# Table of defect formation energy, maximum gap near the Fermi level and outward shift of the neighbours for nitrogen vacancies

The calculations covered 10 nitrogen vacancies. They were done in VASP 6.6.1 with r2SCAN. The table records the defect formation energy, maximum gap near the Fermi level and outward shift of the neighbours for each.

| crystal | crystal structure | defect | defect formation energy (eV) | max. gap near the Fermi level (eV) | mean outward shift of neighbours (Å) |
|---|---|---|---|---|---|
| Sc2AlIn2N5 | C2/m | N vacancy (next to 2 In and 4 Sc), cell of 29 atoms | 3.0 | 0.8 | -0.006 |
| Sr4MgZnN4 | Cmmm | N vacancy (next to 1 Mg), cell of 29 atoms | 1.8 | 0.9 | 0.027 |
| YSc4GaN6 | P2/m | N vacancy (site 4 of 4), cell of 23 atoms | 4.4 | 0.5 | 0.067 |
| AlGaB4N6 | Cm | N vacancy (site 4 of 6), cell of 35 atoms | 4.9 | 1.5 | 0.175 |
| Sn3N4 | Fd-3m | N vacancy, cell of 27 atoms | 1.9 | 0.5 | -0.003 |
| Si3Ge3N8 | R-3m | N vacancy (next to 3 Ge and 1 Si), cell of 27 atoms | 4.2 | 1.4 | 0.002 |
| Al2InN3 | Cmc2_1 | N vacancy (next to 3 Al and 1 In), cell of 23 atoms | 5.0 | 1.8 | -0.005 |
| GaAlN2 | R3m | N vacancy (next to 3 Al and 1 Ga), cell of 27 atoms | 5.9 | 2.5 | -0.016 |
| ScAlInN3 | P3m1 | N vacancy (next to 3 In and 3 Sc), cell of 23 atoms | 3.3 | 1.6 | -0.001 |
| Ga3InN4 | P3m1 | N vacancy (site 2 of 4), cell of 31 atoms | 3.9 | 1.3 | -0.043 |

The defect formation energy ranged from 1.8 eV for the N vacancy in Sr4MgZnN4 to 5.9 eV for the N vacancy in GaAlN2. We saw a tendency in the table. Where the defect formation energy was higher, the maximum gap near the Fermi level was mostly larger too. The tendency failed for the N vacancy in YSc4GaN6 and the N vacancy in ScAlInN3. The N vacancy in YSc4GaN6 had a higher defect formation energy (4.4 eV against 3.3 eV). But its maximum gap near the Fermi level of 0.5 eV was smaller than the 1.6 eV of the N vacancy in ScAlInN3. The 4 crystals that contain gallium had a mean defect formation energy of 4.8 eV. The others averaged 3.2 eV.

Neutral defects were used. Each energy counted atoms as exchanged with the pure elements.